**Crystals of space group P2_1/m compared by lattice parameter b, volume per atom, minimum direct gap and formation energy**

Each row of the table belongs to one of 6 crystals of space group P2_1/m and shows its lattice parameter b, volume per atom, minimum direct gap and formation energy, as the unnamed code calculates them with r2SCAN+rVV10.

| crystal | b (Å) | volume per atom (Å³) | minimum direct gap (eV) | formation energy (eV/atom) |
|---|---|---|---|---|
| WMoO6 | 3.703 | 12.285 | 2.7 | −2.16 |
| MgSnO2 | 3.496 | 15.670 | 2.6 | −2.01 |
| TaVO5 | 3.707 | 12.782 | 2.1 | −2.78 |
| ZnSnO2 | 3.408 | 14.724 | 1.7 | −1.38 |
| WMoTeS3 | 3.256 | 20.180 | 1.3 | −0.80 |
| CdSnO2 | 3.485 | 16.745 | 1.3 | −1.28 |

In most cases, a crystal with a higher formation energy shows a smaller lattice parameter b. CdSnO2 runs against this tendency: its formation energy is higher than that of ZnSnO2 (−1.28 eV/atom against −1.38 eV/atom), yet its lattice parameter b is larger (3.485 Å against 3.408 Å).